# Crystals that contain palladium: densities of states near the Fermi level

The densities of states near the Fermi level given here for 8 crystals that contain palladium are computed values. They come from PBEsol calculations carried out with SIESTA 5.4.2. Before these calculations, all structures had been relaxed with LDA. The mean atomic mass is derived from the formula of each crystal. It is not an output of the calculations.

| crystal | mean atomic mass (u) | DOS within 0.2 eV of the Fermi level (states/eV per atom) |
|---|---|---|
| Pd2Si (P-62m) | 80.3 | 0.20 |
| Pd2Pt2Si3Ge (Pm) | 95.0 | 0.25 |
| MnPd3B2C2 (P-6m2) | 52.5 | 0.35 |
| Ni2PdPtSi2 (P3m1) | 79.2 | 0.40 |
| PdPTe (Cm) | 88.3 | 0.42 |
| FeCo5Pd2 (P3m1) | 70.4 | 0.89 |
| Co3Pd4 (C2/m) | 86.1 | 0.98 |
| Fe3Co2Pd2 (R3m) | 71.2 | 1.13 |

The data give no sign of a systematic connection between density of states near the Fermi level and mean atomic mass. The mean density of states near the Fermi level is 1.00 states/eV per atom for the 3 crystals that contain cobalt. It is 0.32 states/eV per atom for all other crystals listed.